I calculated the density of states near the Fermi level and work function of 16 films that contain oxygen with PBEsol, using VASP 6.6.1, and the values are collected below.

```json
[
  {"crystal": "ThAgPO(100)", "crystal structure": "–", "film": "8 Å, Th at the surface", "DOS within 0.2 eV of the Fermi level (states/eV per atom)": 0.1, "work function (eV)": 3.28},
  {"crystal": "WSnO4(100)", "crystal structure": "Cmmm", "film": "13.6 Å", "DOS within 0.2 eV of the Fermi level (states/eV per atom)": 0.3, "work function (eV)": 6.15},
  {"crystal": "VGeO4(100)", "crystal structure": "Cmmm", "film": "9.5 Å", "DOS within 0.2 eV of the Fermi level (states/eV per atom)": 0.3, "work function (eV)": 6.40},
  {"crystal": "Ti2S2O(11-20)", "crystal structure": "P-6m2", "film": "10.0 Å", "DOS within 0.2 eV of the Fermi level (states/eV per atom)": 0.3, "work function (eV)": 4.54},
  {"crystal": "WMoO4(010)", "crystal structure": "Cmmm", "film": "14.0 Å", "DOS within 0.2 eV of the Fermi level (states/eV per atom)": 0.3, "work function (eV)": 5.35},
  {"crystal": "Y2BiO2(101)", "crystal structure": "I4/mmm", "film": "3.7 Å", "DOS within 0.2 eV of the Fermi level (states/eV per atom)": 0.3, "work function (eV)": 3.47},
  {"crystal": "TiWO4(001)", "crystal structure": "P2_1/c", "film": "7.4 Å", "DOS within 0.2 eV of the Fermi level (states/eV per atom)": 0.4, "work function (eV)": 4.23},
  {"crystal": "Cr2SeO3(100)", "crystal structure": "–", "film": "9 Å, Se at the surface", "DOS within 0.2 eV of the Fermi level (states/eV per atom)": 0.4, "work function (eV)": 5.36},
  {"crystal": "Mg2ZnFeO4(110)", "crystal structure": "–", "film": "8 Å, Fe at the surface", "DOS within 0.2 eV of the Fermi level (states/eV per atom)": 0.4, "work function (eV)": 2.76},
  {"crystal": "Ca5Ge2C3O5(100)", "crystal structure": "–", "film": "9 Å, Ge at the surface", "DOS within 0.2 eV of the Fermi level (states/eV per atom)": 0.5, "work function (eV)": 4.04},
  {"crystal": "Zr2CO(110)", "crystal structure": "P4/mmm", "film": "4.6 Å", "DOS within 0.2 eV of the Fermi level (states/eV per atom)": 0.5, "work function (eV)": 2.60},
  {"crystal": "LiNiSO(11-20)", "crystal structure": "P3m1", "film": "4.5 Å", "DOS within 0.2 eV of the Fermi level (states/eV per atom)": 0.7, "work function (eV)": 5.09},
  {"crystal": "NbRuO4(100)", "crystal structure": "Cmmm", "film": "13.0 Å", "DOS within 0.2 eV of the Fermi level (states/eV per atom)": 0.7, "work function (eV)": 4.90},
  {"crystal": "NbO(110)", "crystal structure": "Pm-3m", "film": "6.9 Å", "DOS within 0.2 eV of the Fermi level (states/eV per atom)": 0.8, "work function (eV)": 3.10},
  {"crystal": "SrRuO3(100)", "crystal structure": "Pnma", "film": "11.0 Å", "DOS within 0.2 eV of the Fermi level (states/eV per atom)": 1.0, "work function (eV)": 4.57},
  {"crystal": "MgCu2O3(010)", "crystal structure": "Pmmn", "film": "4.7 Å", "DOS within 0.2 eV of the Fermi level (states/eV per atom)": 1.0, "work function (eV)": 5.72}
]
```

The density of states near the Fermi level and the work function do not appear to be related in any clear way here. The largest work function I found is that of VGeO4(100) (6.40 eV). The smallest work function is that of Zr2CO(110) (2.60 eV).